Computed maximum zone-centre phonon frequency without LO shift, density of states near the Fermi level and density across crystals that contain platinum

The table below lists the maximum zone-centre phonon frequency without LO shift, density of states near the Fermi level and density of 9 crystals that contain platinum, all calculated with PBEsol in SIESTA.

| crystal | structure | max. phonon at Γ, no LO shift (cm⁻¹) | DOS within 0.2 eV of the Fermi level (states/eV per atom) | density (g/cm³) |
|---|---|---|---|---|
| BaPtSi3 | I4mm | 352.2 | 0.335 | 7.15 |
| Al2Pt | antifluorite | 299.0 | 0.394 | 7.98 |
| LiCuPt | Imma | 350.1 | 0.366 | 10.04 |
| NiCu6Pt | P4/mmm | 292.1 | 0.491 | 11.33 |
| ZrPt | CsCl type | 134.4 | 0.982 | 13.11 |
| MnPt | CsCl type | 201.8 | 0.568 | 14.25 |
| YPt3B | R-3m | 500.8 | 0.487 | 14.38 |
| NbPt | R-3m | 180.3 | 0.774 | 14.86 |
| AuPt7 | Fm-3m | 203.8 | 1.507 | 21.21 |

- At one end of the range lies AuPt7, with a density of 21.21 g/cm³. At the other lies BaPtSi3, with 7.15 g/cm³.
- In most cases, a crystal with a higher density also has a higher density of states near the Fermi level.
- For YPt3B and ZrPt the tendency does not hold. With 14.38 g/cm³, the density of YPt3B is higher than the 13.11 g/cm³ of ZrPt, yet its density of states near the Fermi level, 0.487 states/eV per atom, is lower than 0.982 states/eV per atom.